Table: electron affinity and mean nearest-neighbour distance for films with (100) faces that contain selenium

This page gives calculated electron affinity and mean nearest-neighbour distance for 12 films with (100) faces that contain selenium. The calculations were done in Quantum ESPRESSO at the PBEsol level.

```
crystal         crystal structure                     film  electron affinity (eV)  mean nearest-neighbour distance (Å)
Zr2SeO3(100)                    –  10 Å, Se at the surface                   5.076                                2.134
PdSeS(100)                 Pca2_1                    8.5 Å                   5.073                                2.274
ZrHfSe4(100)                I-4m2                    7.9 Å                   5.057                                2.547
GaCu2BSe4(100)                I-4                   10.8 Å                   5.023                                2.161
Cd5Se4S(100)                 Immm                    7.9 Å                   5.022                                2.618
Hg3SeS2(100)                I-4m2                    8.4 Å                   4.814                                2.502
Cd3Hg2Se5(100)              I-4m2                    8.7 Å                   4.588                                2.593
Pb4TeSe2S(100)               C2/m                   21.3 Å                   4.584                                2.900
Hg3Te2Se(100)               I-4m2                    6.8 Å                   4.402                                2.707
Cd2TeSe(100)               P4/nmm                    4.2 Å                   4.143                                2.672
Cd5Te4Se(100)               I-4m2                    6.8 Å                   3.961                                2.726
Pb3Se2S(100)                 Immm                    4.3 Å                   3.224                                2.748
```

The electron affinity ranges from 3.224 eV for Pb3Se2S(100) up to 5.076 eV for Zr2SeO3(100). On the whole, the electron affinity and the mean nearest-neighbour distance move in opposite directions: a larger electron affinity tends to come with a smaller mean nearest-neighbour distance. Pb4TeSe2S(100) and Cd2TeSe(100) go the other way. Although the electron affinity of Pb4TeSe2S(100) (4.584 eV) is larger than that of Cd2TeSe(100) (4.143 eV), the mean nearest-neighbour distance of Pb4TeSe2S(100) (2.900 Å) is larger than that of Cd2TeSe(100) (2.672 Å). GaCu2BSe4(100) and Cd5Se4S(100) have nearly the same electron affinity (5.023 eV and 5.022 eV), but clearly different mean nearest-neighbour distances (2.161 Å and 2.618 Å).